**Calculated distance to the site's neighbours, substitution energy, density of states near the Fermi level and change in volume per atom for bismuth-doped crystals**

The table below lists the distance to the site's neighbours, substitution energy, density of states near the Fermi level and change in volume per atom of 9 bismuth-doped crystals, all calculated with r2SCAN in VASP 6.6.1.

| crystal | crystal structure | defect | mean distance to neighbours (Å) | substitution energy (eV) | DOS within 0.4 eV of the Fermi level (states/eV per atom) | change in volume (%) |
|---|---|---|---|---|---|---|
| YZrHCl | R3m | Bi-doped, cell of 28 atoms | 3.05 | -1.1 | 0.5 | -0.8 |
| Hg2TeS | R3m | Bi-doped, cell of 28 atoms | 2.80 | 1.3 | 0.2 | 0.3 |
| GeSb2Te4 | R-3m | Bi-doped, cell of 28 atoms | 3.12 | -0.5 | 0.4 | 2.4 |
| Ti2Si3Ge | P2 | Bi-doped, cell of 36 atoms | 2.82 | 2.0 | 0.3 | 2.4 |
| PdIrGe | P4/nmm | Bi-doped, cell of 24 atoms | 2.67 | 1.1 | 0.6 | 2.9 |
| Zr2TaNbN4 | Pmm2 | Bi-doped, cell of 32 atoms | 2.41 | 6.7 | 0.3 | 3.0 |
| AlRu | CsCl type | Bi-doped, cell of 32 atoms | 2.81 | 2.7 | 0.6 | 3.0 |
| Si4GeC | P3m1 | Bi-doped, cell of 24 atoms | 2.33 | 2.6 | 0.2 | 3.4 |
| NiSi | P2_13 | Bi-doped, cell of 32 atoms | 2.81 | 3.2 | 0.3 | 7.5 |

The change in volume per atom spans from -0.8 % for Bi-doped YZrHCl to 7.5 % for Bi-doped NiSi. The change in volume per atom and the substitution energy mostly rise together here. Not every pair fits. Bi-doped GeSb2Te4 has a change in volume per atom of 2.4 % and Bi-doped Hg2TeS one of 0.3 %, so the change in volume per atom of Bi-doped GeSb2Te4 is larger, but the substitution energy of Bi-doped GeSb2Te4 is lower: -0.5 eV, compared with 1.3 eV for Bi-doped Hg2TeS. Taking only the 3 crystals that contain silicon, we get a mean change in volume per atom of 4.4 %. The other crystals give 1.8 %. All defects are neutral, and their energies refer to atoms exchanged with the pure elements.